The following table gives formation energy and net spin moment per atom for 10 crystals of space group R3m, as calculated by VASP at the PBEsol level. The mean atomic mass is not a calculated result. It follows from the chemical formula.

```
crystal,mean atomic mass (u),formation energy (eV/atom),net moment per atom (μB)
Ti2NbCr2N5,36,-1.232,0.44
TiNbCo8W2,82,-0.145,0.24
ZrTi2Cr2N5,36,-1.347,0.47
ZrHf2V2O10,47,-2.989,0.13
Co3NiCu,60,0.054,1.07
Ni4PdPt2,104,0.053,0.51
CeB3C3,30,-0.092,0.02
Co3Ni4Pd8Pt,91,0.055,0.68
MnAg4Sn,101,0.236,0.00
MnCdS2,58,-0.504,1.25
```

The values of net spin moment per atom give no clear indication of mean atomic mass here. Mean net spin moment per atom: 0.75 μB for the 3 crystals that contain nickel, 0.36 μB for the rest. Net spin moment per atom ranges from 0.00 μB for MnAg4Sn to 1.25 μB for MnCdS2.